For 9 crystals of space group I4_1/amd I calculated the refractive index, band gap and volume per atom with r2SCAN, using the unnamed code, and collected the results below.

| crystal | long-wavelength refractive index | band gap (eV) | volume per atom (Å³) |
|---|---|---|---|
| ThSiO4 | 1.87 | 5.6 | 13.5 |
| ZrSiO4 | 1.97 | 5.2 | 10.9 |
| ZrGeO4 | 2.04 | 5.1 | 11.8 |
| ThGeO4 | 1.93 | 4.7 | 14.4 |
| TaBO4 | 2.19 | 4.0 | 8.8 |
| LaVO4 | 1.98 | 3.5 | 15.2 |
| PaYO4 | 2.24 | 3.2 | 12.9 |
| AuCl | 2.19 | 2.2 | 25.9 |
| BaCu2O2 | 2.35 | 1.6 | 16.5 |

BaCu2O2 has the highest refractive index in the table at 2.35, and ThSiO4 the lowest at 1.87. On the whole, band gap goes down as refractive index goes up: where the refractive index is higher, the band gap tends to be smaller. This does not hold for ZrSiO4 and ThGeO4, though: the refractive index of ZrSiO4 is higher (1.97 compared with 1.93), yet its band gap is larger than that of ThGeO4 (5.2 eV compared with 4.7 eV). Look at ZrSiO4 and LaVO4: refractive index of 1.97 and 1.98, nearly equal, band gap of 5.2 eV and 3.5 eV, clearly not.